### Density and volume per atom for a set of crystals that contain oxygen

Calculations with r2SCAN in VASP 6.6.1 were carried out for 16 crystals that contain oxygen, and the resulting density and volume per atom are collected in the table. The column with the mean atomic mass is derived from the formula, not from the calculated results.

| crystal | density (g/cm³) | volume per atom (Å³) | mean atomic mass (u) |
|---|---|---|---|
| CuBiTeO (P4/nmm) | 8.83 | 19.570 | 104.0 |
| TaNbW2S7O (Cm) | 6.61 | 18.466 | 73.5 |
| CuBiO2 (Pma2) | 7.63 | 16.576 | 76.1 |
| ZnCd3O4 (P-43m) | 6.37 | 15.200 | 58.3 |
| CaSiO3 (R-3c) | 2.79 | 13.813 | 23.2 |
| PdGeO2 (Imma) | 6.60 | 13.271 | 52.8 |
| LuGaO3 (C2/m) | 8.04 | 12.091 | 58.5 |
| WSO6 (P4mm) | 5.37 | 12.055 | 39.0 |
| TaNb3O8 (C222) | 6.80 | 11.959 | 49.0 |
| Mg3ZnO4 (P-43m) | 3.55 | 11.816 | 25.3 |
| LaCrO3 (cubic perovskite) | 6.77 | 11.720 | 47.8 |
| Zr3TiO8 (Pmmm) | 5.88 | 10.574 | 37.5 |
| LiO (zinc blende) | 1.83 | 10.412 | 11.5 |
| GaCuSiSnO6 (R3) | 6.15 | 10.161 | 37.6 |
| MgAlGaO4 (Imma) | 4.43 | 9.910 | 26.4 |
| MgFe3O4 (Pm-3m) | 5.50 | 9.652 | 32.0 |

Mean atomic mass and density follow each other loosely: the crystals with a higher mean atomic mass are mostly those with a higher density. A counterexample is given by ZnCd3O4 and LaCrO3. Although ZnCd3O4 has the higher mean atomic mass (58.3 u against 47.8 u), a lower density is obtained for it (6.37 g/cm³ against 6.77 g/cm³).

That ZnCd3O4 is less dense than LaCrO3 despite its heavier atoms comes down to volume. Each atom of ZnCd3O4 occupies 15.200 Å³, each atom of LaCrO3 only 11.720 Å³, and since density is mean atomic mass over volume per atom, this difference decides the result. The 3 crystals that contain copper have a mean density of 7.54 g/cm³. For the remaining crystals it is 5.43 g/cm³. In terms of density, CuBiTeO comes out on top with 8.83 g/cm³, and LiO at the bottom with 1.83 g/cm³.